Below are the energy above the bulk and mean nearest-neighbour distance of 11 single layers. None of these numbers are measured. They come from LDA calculations done in CP2K 2026.2.

| crystal | energy above the bulk (J/m²) | mean nearest-neighbour distance (Å) |
|---|---|---|
| GaCuI4 | 0.142 | 2.77 |
| ZnSiGe2Te2 | 0.458 | 2.46 |
| YBiI6 | 0.134 | 2.99 |
| NiBBiN | 0.510 | 1.86 |
| Al2TeSe | 0.149 | 2.53 |
| MgCdCl4 | 0.152 | 2.53 |
| Ga3Te2Se | 0.174 | 2.48 |
| Sc2Te2Se | 0.270 | 2.78 |
| MoSnS4 | 0.433 | 2.43 |
| GaTlGe2Te2 | 0.184 | 2.57 |
| CoNiAsI | 0.346 | 2.30 |

The largest mean nearest-neighbour distance in the table belongs to YBiI6 (2.99 Å), and the smallest to NiBBiN (1.86 Å). In most cases, a crystal whose energy above the bulk is higher has a mean nearest-neighbour distance that is smaller.

Sc2Te2Se goes against this. Its energy above the bulk is higher than that of Al2TeSe (0.270 J/m² against 0.149 J/m²), yet its mean nearest-neighbour distance is larger (2.78 Å against 2.53 Å). Another exception shows up when ZnSiGe2Te2 is compared with CoNiAsI. The energy above the bulk of ZnSiGe2Te2 is higher, 0.458 J/m² against 0.346 J/m², yet its mean nearest-neighbour distance is larger: 2.46 Å for ZnSiGe2Te2 and 2.30 Å for CoNiAsI.